Calculated formation energy, transverse speed of sound and Poisson's ratio of crystals that contain silicon

The calculations covered 12 crystals that contain silicon. They were done in UPET with PET-MAD-S 1.6. The table records the formation energy, transverse speed of sound and Poisson's ratio for each.

| crystal | structure | formation energy (eV/atom) | transverse speed of sound (km/s) | Poisson's ratio |
|---|---|---|---|---|
| WSi2 | I4/mmm | -0.312 | 4.2 | 0.1642 |
| BeSiN2 | Pca2_1 | -1.318 | 7.1 | 0.1476 |
| Li2ZnSiS4 | I-4 | -1.207 | 3.0 | 0.2916 |
| ZnSiN2 | R3m | -0.689 | 4.5 | 0.2747 |
| Si6Ge2Sn3C | P3 | 0.218 | 3.4 | 0.2418 |
| TiNbSi2 | Pmmm | -0.427 | 3.3 | 0.3194 |
| Ta2Si2Ge3C | Cmm2 | 0.266 | 1.4 | 0.4240 |
| Pt4SiSn3 | Pm | -0.532 | 1.7 | 0.3594 |
| WSiGe | Cmme | -0.065 | 3.7 | 0.1787 |
| SiSn3 | P-4m2 | 0.117 | 2.1 | 0.2902 |
| Nb3WSi2 | C2 | -0.511 | 3.5 | 0.2378 |
| Si6SnC | R3m | 0.272 | 4.1 | 0.2545 |

We saw a tendency in the table. Where the Poisson's ratio was higher, the transverse speed of sound was mostly lower. Compare ZnSiN2 with WSiGe. The Poisson's ratio of ZnSiN2 was 0.2747, that of WSiGe was 0.1787. The transverse speed of sound came to 4.5 km/s and 3.7 km/s. So the transverse speed of sound of ZnSiN2 was higher, against the tendency.